Elemental crystals: volume per atom and density from calculation

The table lists the calculated volume per atom and density of 16 elemental crystals, obtained at the PBE level with the unnamed plane-wave code.

<table>
<tr><th>crystal</th><th>structure</th><th>volume per atom (Å³)</th><th>density (g/cm³)</th></tr>
<tr><td>Rb</td><td>P4_132</td><td>97.2</td><td>1.46</td></tr>
<tr><td>Te</td><td>Pmmm</td><td>37.9</td><td>5.59</td></tr>
<tr><td>Te</td><td>Pm-3m</td><td>32.8</td><td>6.47</td></tr>
<tr><td>Sb</td><td>P4/nmm</td><td>30.4</td><td>6.66</td></tr>
<tr><td>As</td><td>Fd-3m</td><td>28.7</td><td>4.33</td></tr>
<tr><td>Ge</td><td>P4_322</td><td>27.8</td><td>4.34</td></tr>
<tr><td>Zr</td><td>I4_1/amd</td><td>23.6</td><td>6.42</td></tr>
<tr><td>Cd</td><td>Pm-3n</td><td>23.2</td><td>8.04</td></tr>
<tr><td>Mo</td><td>diamond</td><td>23.0</td><td>6.93</td></tr>
<tr><td>Ge</td><td>P-4n2</td><td>20.7</td><td>5.83</td></tr>
<tr><td>Ti</td><td>P4/mmm</td><td>19.4</td><td>4.09</td></tr>
<tr><td>W</td><td>C2/c</td><td>17.3</td><td>17.61</td></tr>
<tr><td>Ni</td><td>bcc</td><td>11.0</td><td>8.88</td></tr>
<tr><td>C</td><td>Imm2</td><td>7.7</td><td>2.59</td></tr>
<tr><td>C</td><td>P-4m2</td><td>7.6</td><td>2.63</td></tr>
<tr><td>C</td><td>P-4c2</td><td>5.9</td><td>3.40</td></tr>
</table>

The largest volume per atom belonged to Rb (97.2 Å³), the smallest to C (P-4c2) (5.9 Å³). In this table, the volume per atom and the density showed no clear relation to each other. The rule behind every density here was simple. Mean atomic mass in u, divided by volume per atom in Å³, then multiplied by 1.6605, gave the density in g/cm³. Averaged over the 3 crystals that contain carbon, the volume per atom came to 7.1 Å³. For the others it was 30.2 Å³.